The table below lists 8 crystals that contain tantalum with their volume per atom and net spin moment per atom. All values were calculated with PBE in VASP.

| crystal | structure | volume per atom (Å³) | net moment per atom (μB) |
|---|---|---|---|
| Ta2Cu2O7 | C2/m | 18.5 | 0.00 |
| Ta3Mn3Sn2 | P-6m2 | 16.9 | 0.65 |
| Ta3Co2RuSi3 | Pmma | 14.1 | 0.13 |
| TaVCo | Amm2 | 13.8 | 0.00 |
| Ta6Cr3Ni3C2 | Imm2 | 13.3 | 0.00 |
| Ta5FeB4 | P-3m1 | 13.1 | 0.18 |
| TaNbV2O8 | C222 | 12.4 | 0.32 |
| TaCo2P | I4_1/amd | 12.3 | 0.00 |

Knowing the volume per atom of one of these crystals tells you little about its net spin moment per atom. TaNbV2O8 and TaCo2P have nearly the same volume per atom (12.4 Å³ and 12.3 Å³), but their net spin moment per atom differs clearly: 0.32 μB against 0.00 μB.